# Density and mean nearest-neighbour distance of crystals of space group P-3m1

The table below collects the density and mean nearest-neighbour distance for 7 crystals of space group P-3m1, computed with LDA in Quantum ESPRESSO. Keep in mind that the mean atomic mass is not an output of the calculations, because the formula fixes it.

<table>
<tr><th>crystal</th><th>density (g/cm³)</th><th>mean atomic mass (u)</th><th>mean nearest-neighbour distance (Å)</th></tr>
<tr><td>InAg2Au</td><td>12.574</td><td>131.9</td><td>2.8352</td></tr>
<tr><td>Sn3C</td><td>6.677</td><td>92.0</td><td>2.5222</td></tr>
<tr><td>TaBrN</td><td>9.063</td><td>91.6</td><td>2.3028</td></tr>
<tr><td>HfMoN2</td><td>11.999</td><td>75.6</td><td>2.1905</td></tr>
<tr><td>SiGe</td><td>4.026</td><td>50.4</td><td>2.3739</td></tr>
<tr><td>K3TaSb2O9</td><td>6.237</td><td>45.7</td><td>2.1258</td></tr>
<tr><td>RbFeMo2O8</td><td>4.141</td><td>38.4</td><td>1.8549</td></tr>
</table>

On the whole, mean atomic mass and mean nearest-neighbour distance go up together, in the sense that crystals whose mean atomic mass is higher mostly have a larger mean nearest-neighbour distance. Take TaBrN and SiGe, though. The mean atomic mass of TaBrN is higher, 91.6 u to 50.4 u, but its mean nearest-neighbour distance, at 2.3028 Å, is smaller than the 2.3739 Å of SiGe. Nothing in the table has a mean nearest-neighbour distance above that of InAg2Au, 2.8352 Å, or below that of RbFeMo2O8, 1.8549 Å.